# Table of volume per atom, formation energy and density for crystals that contain calcium

The following 9 crystals that contain calcium are shown with volume per atom, formation energy and density. The calculations used SevenNet-l3i5 and were run in SevenNet 0.13.0. Unlike the other values, the mean atomic mass follows directly from the formula.

```
crystal     structure  volume per atom (Å³)  formation energy (eV/atom)  mean atomic mass (u)  density (g/cm³)
SrCaSn2Se6       Imm2                28.332                       −0.86                 83.89            4.917
Ca3SiO          Pm-3m                21.081                       −1.48                 32.86            2.589
CaNi2Si      P6_3/mmc                16.835                       −0.56                 46.39            4.575
BaCaSn2O6        Amm2                14.181                       −2.13                 51.08            5.982
Ca2ZrHfO6       Fm-3m                14.125                       −3.16                 44.59            5.242
CaZn2O3            C2                13.985                       −1.87                 36.47            4.331
CaHf2PbO6        Amm2                13.924                       −2.95                 70.03            8.351
SrCaScReO6      F-43m                13.068                       −2.60                 45.49            5.780
CaTi2SnO6       Fm-3m                12.025                       −2.62                 35.05            4.840
```

Where the formation energy is higher, the volume per atom is mostly larger as well. This does not hold for SrCaScReO6 and Ca2ZrHfO6. SrCaScReO6 has the higher formation energy of the two, −2.60 eV/atom against −3.16 eV/atom. Its volume per atom of 13.068 Å³ is smaller than the 14.125 Å³ of Ca2ZrHfO6.